## Data on crystals that contain lithium: effective hole mass, band gap and mean nearest-neighbour distance

For 8 crystals that contain lithium, the effective hole mass, band gap and mean nearest-neighbour distance given here were obtained from PBEsol calculations carried out with VASP.

```
crystal,structure,hole mass (mₑ),band gap (eV),mean nearest-neighbour distance (Å)
Li4CrMoO8,Amm2,2.5,2.740,1.78
Li2TaVO6,R-3,1.8,1.414,1.90
Li2La2Ti3O10,I4/mmm,1.5,2.088,1.98
Li3N,P6/mmm,1.3,1.081,2.00
LiSe2C,P2_1/c,0.8,0.453,1.93
LiGe2N3,Cmc2_1,0.8,2.920,1.87
LiAlTe2,R3m,0.5,0.357,2.58
Na3Li3Sb2,P-6m2,0.3,0.969,2.92
```

Among the entries, LiGe2N3 has the largest band gap at 2.920 eV, while LiAlTe2 has the smallest, at 0.357 eV. In general, a larger mean nearest-neighbour distance goes along with a smaller band gap in this set. The tendency does not hold for every pair. Li3N has the larger mean nearest-neighbour distance (2.00 Å against 1.93 Å for LiSe2C), yet its band gap of 1.081 eV is larger than that of LiSe2C, at 0.453 eV. A mean band gap of 2.081 eV is found for the 3 crystals that contain oxygen, against 1.156 eV for all other entries.

These results say nothing about whether each of the crystals can be made, and several exist only on paper.